Surface energy, ionisation energy, electron affinity and minimum direct gap for a set of films that contain arsenic

Calculations with PBEsol in Quantum ESPRESSO gave the surface energy, ionisation energy, electron affinity and minimum direct gap of 10 films that contain arsenic, which are listed in the table.

| crystal | crystal structure | film | surface energy (J/m²) | ionisation energy (eV) | electron affinity (eV) | minimum direct gap (eV) |
|---|---|---|---|---|---|---|
| Al5As4P(100) | I-4m2 | 8.0 Å | 0.834 | 5.42 | 4.37 | 1.51 |
| Ga3AsN2(100) | Imm2 | 3.4 Å | 0.620 | 5.61 | 3.30 | 2.53 |
| AlGa3SbAs3(010) | Cm | 4.1 Å | 0.539 | 5.21 | 3.73 | 1.59 |
| AlAs(11-20) | wurtzite | 8.0 Å | 0.721 | 5.54 | 3.92 | 1.62 |
| GaIn2AsP2(010) | Imm2 | 8.2 Å | 0.680 | 5.01 | 4.04 | 0.99 |
| In2AsP(110) | I-42d | 8.5 Å | 0.602 | 5.07 | 4.02 | 1.04 |
| AlGa4AsP4(11-20) | R3m | 7.8 Å | 0.842 | 5.35 | 4.26 | 1.53 |
| KSn2AsBr2(11-20) | P-6m2 | 8.3 Å | 0.257 | 4.04 | 3.53 | 0.60 |
| Ga5As2P3(100) | C2 | 13.1 Å | 1.140 | 4.94 | 4.03 | 1.04 |
| Al2In3As5(100) | Imm2 | 6.3 Å | 0.672 | 5.16 | 4.72 | 0.63 |

The minimum direct gap ranged from 0.60 eV for KSn2AsBr2(11-20) to 2.53 eV for Ga3AsN2(100). A larger minimum direct gap tended to go with a higher ionisation energy in this table. Ga5As2P3(100) and Al2In3As5(100) did not fit this. The minimum direct gap of Ga5As2P3(100) was larger (1.04 eV against 0.63 eV), but its ionisation energy, 4.94 eV, was lower than the 5.16 eV of Al2In3As5(100). AlGa3SbAs3(010) compared with Al5As4P(100) is an exception too. Although the minimum direct gap of AlGa3SbAs3(010) is larger (1.59 eV against 1.51 eV), its ionisation energy is lower: 5.21 eV against 5.42 eV. Of the crystals in the table, 3 contain indium. Their mean minimum direct gap was 0.89 eV, against 1.49 eV for the others.